Scandium-doped crystals that contain oxygen: distance to the site's neighbours and change in volume per atom

Below are the distance to the site's neighbours and change in volume per atom of 9 scandium-doped crystals that contain oxygen. The calculations used MACE-MPA-0 as implemented in MACE 0.3.16.

<table>
<tr><th>crystal</th><th>crystal structure</th><th>defect</th><th>mean distance to neighbours (Å)</th><th>change in volume (%)</th></tr>
<tr><td>Al3GaO6</td><td>R3</td><td>Sc-doped, cell of 40 atoms</td><td>2.081</td><td>2.273</td></tr>
<tr><td>BaZrO3</td><td>cubic perovskite</td><td>Sc-doped, cell of 40 atoms</td><td>2.140</td><td>-0.192</td></tr>
<tr><td>CeZr3O8</td><td>Amm2</td><td>Sc-doped, cell of 24 atoms</td><td>2.297</td><td>0.025</td></tr>
<tr><td>CaWO4</td><td>I4_1/a</td><td>Sc-doped, cell of 48 atoms</td><td>2.291</td><td>-2.932</td></tr>
<tr><td>WO3</td><td>P6/mmm</td><td>Sc-doped, cell of 24 atoms</td><td>2.069</td><td>3.755</td></tr>
<tr><td>ZnO</td><td>wurtzite</td><td>Sc-doped, cell of 36 atoms</td><td>2.003</td><td>1.281</td></tr>
<tr><td>MgO2</td><td>Pa-3</td><td>Sc-doped, cell of 48 atoms</td><td>2.134</td><td>0.746</td></tr>
<tr><td>InGaZnO4</td><td>R3m</td><td>Sc-doped, cell of 28 atoms</td><td>2.165</td><td>-0.932</td></tr>
<tr><td>HfTi2WO8</td><td>Cmm2</td><td>Sc-doped, cell of 24 atoms</td><td>2.107</td><td>1.541</td></tr>
</table>

The change in volume per atom ranges from -2.932 % for Sc-doped CaWO4 to 3.755 % for Sc-doped WO3. The change in volume per atom and the distance to the site's neighbours tend to move in opposite directions: a larger change in volume per atom usually comes with a smaller distance to the site's neighbours. Sc-doped Al3GaO6 and Sc-doped ZnO go against this tendency. Sc-doped Al3GaO6 has the larger change in volume per atom (2.273 % against 1.281 %), yet its distance to the site's neighbours is larger: 2.081 Å against 2.003 Å.